Below are 8 films that contain germanium with their mean nearest-neighbour distance, work function and density of states near the Fermi level, all calculated with LDA using the unnamed code.

<table>
<tr><th>crystal</th><th>crystal structure</th><th>film</th><th>mean nearest-neighbour distance (Å)</th><th>work function (eV)</th><th>DOS within 0.2 eV of the Fermi level (states/eV per atom)</th></tr>
<tr><td>TiGe2(100)</td><td>Fddd</td><td>6.2 Å</td><td>2.518</td><td>4.3</td><td>0.88</td></tr>
<tr><td>Ta10Ge2As3P5(010)</td><td>–</td><td>8 Å, Ge at the surface</td><td>2.503</td><td>4.9</td><td>0.63</td></tr>
<tr><td>NbMnGe(10-10)</td><td>P-62m</td><td>11.0 Å</td><td>2.449</td><td>4.4</td><td>0.89</td></tr>
<tr><td>NiPdGe2(010)</td><td>Pmc2_1</td><td>5.9 Å</td><td>2.384</td><td>4.6</td><td>0.53</td></tr>
<tr><td>AlNi3Ge2(100)</td><td>–</td><td>8 Å, Al at the surface</td><td>2.311</td><td>4.4</td><td>0.55</td></tr>
<tr><td>Ni2SiGe(100)</td><td>P2_1</td><td>9.1 Å</td><td>2.305</td><td>4.9</td><td>0.36</td></tr>
<tr><td>Ni4PtSi2Ge(100)</td><td>–</td><td>9 Å, Pt at the surface</td><td>2.284</td><td>5.3</td><td>0.48</td></tr>
<tr><td>Si2Ge3C(100)</td><td>Imm2</td><td>5.5 Å</td><td>2.044</td><td>5.1</td><td>0.39</td></tr>
</table>

The density of states near the Fermi level ranges from 0.36 states/eV per atom for Ni2SiGe(100) to 0.89 states/eV per atom for NbMnGe(10-10). Crystals with a larger mean nearest-neighbour distance mostly have a higher density of states near the Fermi level. An exception: TiGe2(100) has a larger mean nearest-neighbour distance than NbMnGe(10-10) (2.518 Å against 2.449 Å), and still its density of states near the Fermi level of 0.88 states/eV per atom is lower than that of NbMnGe(10-10), 0.89 states/eV per atom. TiGe2(100) and Ta10Ge2As3P5(010) nearly match in mean nearest-neighbour distance (2.518 Å, 2.503 Å). In density of states near the Fermi level they clearly do not (0.88 states/eV per atom, 0.63 states/eV per atom). Split the table: 3 crystals contain silicon, with a mean density of states near the Fermi level of 0.41 states/eV per atom. The others average 0.70 states/eV per atom.